Table of electronic permittivity and minimum direct gap for crystals of three elements

What follows are calculated electronic permittivity and minimum direct gap for 16 crystals of three elements. I did the calculations in the unnamed code at the r2SCAN level. The mean atomic mass is not something I calculated. It follows directly from the formula.

| crystal | mean atomic mass (u) | electronic relative permittivity | minimum direct gap (eV) |
|---|---|---|---|
| Si5GeN8 (R-3m) | 23.2 | 5.12 | 3.1 |
| SiGeO4 (Cmmm) | 27.5 | 3.61 | 4.1 |
| TiZnF6 (R-3) | 28.4 | 2.54 | 4.6 |
| RbBF4 (Cmcm) | 28.7 | 1.69 | 8.5 |
| GaAlN2 (C2/m) | 31.2 | 5.87 | 2.9 |
| NaNbO3 (R-3) | 32.8 | 3.75 | 4.6 |
| Ca2MgS3 (Cc) | 33.4 | 3.56 | 4.1 |
| NbGaF6 (R-3) | 34.6 | 2.15 | 3.6 |
| InHO2 (Pmn2_1) | 37.0 | 3.85 | 2.5 |
| LuScF6 (P2/m) | 41.7 | 2.49 | 5.4 |
| Al4As3P (Amm2) | 45.5 | 7.98 | 1.8 |
| Ca3Ta2O8 (R-3m) | 46.9 | 3.40 | 4.8 |
| HfTiO4 (I4_1md) | 48.4 | 5.57 | 2.9 |
| Sr3Ta2O8 (R-3m) | 57.9 | 3.33 | 4.9 |
| Ba3SrO4 (Pm-3m) | 70.5 | 3.80 | 2.5 |
| AlAgSe2 (P3m1) | 73.2 | 8.16 | 1.6 |

The spread in minimum direct gap is set by RbBF4, at 8.5 eV, and AlAgSe2, at 1.6 eV. As far as I can see, electronic permittivity tends to drop as minimum direct gap rises in this set. I'd point out Ca3Ta2O8 and NbGaF6 as a counterexample. Ca3Ta2O8 has a minimum direct gap of 4.8 eV and NbGaF6 one of 3.6 eV, while their electronic permittivities are 3.40 and 2.15, so the electronic permittivity of Ca3Ta2O8 is higher. Si5GeN8 and Ba3SrO4 likewise do not fit. Although the minimum direct gap of Si5GeN8 is larger (3.1 eV versus 2.5 eV), Si5GeN8 has an electronic permittivity of 5.12, which is higher than the 3.80 I got for Ba3SrO4. I averaged the minimum direct gap separately: 5.5 eV for the 4 crystals that contain fluorine, and 3.3 eV for the rest.